# Electron affinity and minimum direct gap of films with (100) faces

For 13 films with (100) faces, this entry gives electron affinity and minimum direct gap as obtained from HSE06 calculations in VASP. The geometries used here come from an earlier relaxation with PBE.

| crystal | crystal structure | film | electron affinity (eV) | minimum direct gap (eV) |
|---|---|---|---|---|
| ZnHg2Te3(100) | Imm2 | 9.1 Å | 4.02 | 1.51 |
| Al5AsP4(100) | I-4 | 8.8 Å | 4.46 | 1.51 |
| Al3Sb2P(100) | I-4m2 | 8.5 Å | 3.96 | 1.56 |
| In2AsP(100) | Pmn2_1 | 8.6 Å | 3.83 | 1.64 |
| Si2Ge(100) | I-4m2 | 7.9 Å, H-capped | 3.16 | 1.93 |
| SiSn(100) | Pmm2 | 6.4 Å, H-capped | 3.07 | 2.03 |
| SnO2(100) | Pbcn | 4.8 Å | 6.38 | 2.65 |
| Mg5Te2S3(100) | I-4m2 | 6.4 Å | 2.99 | 2.75 |
| TiO2(100) | I4_1/amd | 7.6 Å | 4.34 | 4.35 |
| HfTiO4(100) | I-4m2 | 5.9 Å | 3.58 | 4.37 |
| ZrO2(100) | P4_2/nmc | 9.1 Å | 1.71 | 4.51 |
| YTaO4(100) | I-4m2 | 4.0 Å | 2.21 | 6.26 |
| SiO2(100) | P4_12_12 | 5.1 Å | 2.46 | 7.47 |

Averaged over the 6 crystals that contain oxygen, the minimum direct gap is 4.93 eV, against 1.85 eV for the rest. In most cases, a crystal whose minimum direct gap is larger has a smaller electron affinity. SnO2(100) runs against this tendency: its minimum direct gap of 2.65 eV is larger than that of Al3Sb2P(100) (1.56 eV), yet its electron affinity, 6.38 eV, is larger than the 3.96 eV of Al3Sb2P(100).